For 8 crystals of space group P6/mmm, I calculated the volume per atom and density with PBE, using the unnamed code. The values are collected below. Unlike the other columns, the mean atomic mass is taken from the formula rather than from any calculation.

| crystal | mean atomic mass (u) | volume per atom (Å³) | density (g/cm³) |
|---|---|---|---|
| CoOs2 | 146.5 | 13.9 | 17.5 |
| Be4Br3F2 | 34.9 | 30.5 | 1.9 |
| Be2Ir | 70.1 | 10.1 | 11.6 |
| WO3 | 58.0 | 15.3 | 6.3 |
| Cu5Mo | 68.9 | 21.7 | 5.3 |
| Pt3C2 | 121.9 | 13.8 | 14.7 |
| Sr2TiC2 | 49.4 | 32.4 | 2.5 |
| Ti2SiSe2 | 56.4 | 27.7 | 3.4 |

Be2Ir shows the smallest volume per atom (10.1 Å³), and Sr2TiC2 the largest (32.4 Å³). There is a general tendency for the volume per atom to be smaller in crystals whose density is higher, with some departures.

One departure from the trend: CoOs2 has a higher density than Be2Ir (17.5 g/cm³ versus 11.6 g/cm³), while its volume per atom is larger (13.9 Å³ versus 10.1 Å³). For CoOs2, the larger volume per atom is outweighed by a higher mean atomic mass, 146.5 u as opposed to 70.1 u for Be2Ir. As density is mean atomic mass over volume per atom, this accounts for CoOs2 being the denser crystal.